Density, band gap and effective electron mass of crystals of four elements

Using PBE as implemented in VASP 6.6.1, we obtain the density, band gap and effective electron mass of 12 crystals of four elements, shown in the table.

```json
[
  {"crystal": "Au2BiAsO8 (C2)", "density (g/cm³)": 6.456, "band gap (eV)": 1.1, "electron mass (mₑ)": 1.52},
  {"crystal": "LiCr2InF8 (I422)", "density (g/cm³)": 4.291, "band gap (eV)": 0.4, "electron mass (mₑ)": 0.73},
  {"crystal": "Ca2NbBiO6 (I4/m)", "density (g/cm³)": 5.514, "band gap (eV)": 2.1, "electron mass (mₑ)": 0.62},
  {"crystal": "NaLi2Ag2F5 (Imm2)", "density (g/cm³)": 4.508, "band gap (eV)": 0.9, "electron mass (mₑ)": 0.54},
  {"crystal": "Rb2ScAgBr6 (Fm-3m)", "density (g/cm³)": 3.957, "band gap (eV)": 2.7, "electron mass (mₑ)": 0.52},
  {"crystal": "Zr3HfSi2N8 (Pm)", "density (g/cm³)": 5.041, "band gap (eV)": 1.8, "electron mass (mₑ)": 0.52},
  {"crystal": "HfTiGe2O6 (Pmm2)", "density (g/cm³)": 5.745, "band gap (eV)": 1.6, "electron mass (mₑ)": 0.46},
  {"crystal": "Hf2SiGeO8 (Imm2)", "density (g/cm³)": 7.471, "band gap (eV)": 2.3, "electron mass (mₑ)": 0.40},
  {"crystal": "BaSrCu4O4 (I-4m2)", "density (g/cm³)": 5.588, "band gap (eV)": 1.7, "electron mass (mₑ)": 0.39},
  {"crystal": "MgIn4CdO8 (F-43m)", "density (g/cm³)": 6.175, "band gap (eV)": 1.3, "electron mass (mₑ)": 0.20},
  {"crystal": "AlGaCu2S4 (I-4)", "density (g/cm³)": 3.850, "band gap (eV)": 1.1, "electron mass (mₑ)": 0.18},
  {"crystal": "AlInAg2Te4 (I-4)", "density (g/cm³)": 5.425, "band gap (eV)": 0.5, "electron mass (mₑ)": 0.06}
]
```

Au2BiAsO8 has the largest effective electron mass in the table (1.52 mₑ), and AlInAg2Te4 has the smallest effective electron mass (0.06 mₑ). Knowing the effective electron mass of a crystal here says little about its band gap.

The band gaps obtained with PBE usually fall short of measured values. Some of these crystals exist only on paper, and calculations of this kind do not tell whether the others can be made.